**Computed density and volume per atom of crystals of space group Fm-3m**

I ran PBE calculations in VASP 6.6.1 for 11 crystals of space group Fm-3m, and the table gives the density and volume per atom that came out of them. The mean atomic mass is given by the formula and does not depend on the calculations.

| crystal | mean atomic mass (u) | density (g/cm³) | volume per atom (Å³) |
|---|---|---|---|
| NaB12 | 11.75 | 2.43 | 8.0 |
| Mg3Be | 20.48 | 1.83 | 18.6 |
| ScAl3 | 31.48 | 2.90 | 18.0 |
| TiIn2H6 | 31.51 | 5.09 | 10.3 |
| RuB3 | 33.38 | 6.65 | 8.3 |
| Ca7Ge | 44.15 | 2.01 | 36.4 |
| Li6Tl2B | 51.25 | 4.83 | 17.6 |
| La2RuP6 | 62.75 | 5.62 | 18.5 |
| Ga7As | 70.37 | 6.09 | 19.2 |
| ZrBr3 | 82.73 | 6.01 | 22.8 |
| CsW3 | 171.11 | 14.83 | 19.2 |

I find the highest density for CsW3, 14.83 g/cm³, and the lowest for Mg3Be, 1.83 g/cm³. As a tendency, the density and the mean atomic mass rise together in this table. RuB3 and La2RuP6 go against this: with 6.65 g/cm³ against 5.62 g/cm³, RuB3 has the higher density, while its mean atomic mass (33.38 u) is lower than that of La2RuP6 (62.75 u). Although the atoms of La2RuP6 are heavier than those of RuB3, La2RuP6 is less dense. This follows from its larger volume per atom: 18.5 Å³, compared with 8.3 Å³. Volumes calculated with PBE are usually a little larger than measured ones, which makes the densities slightly too low.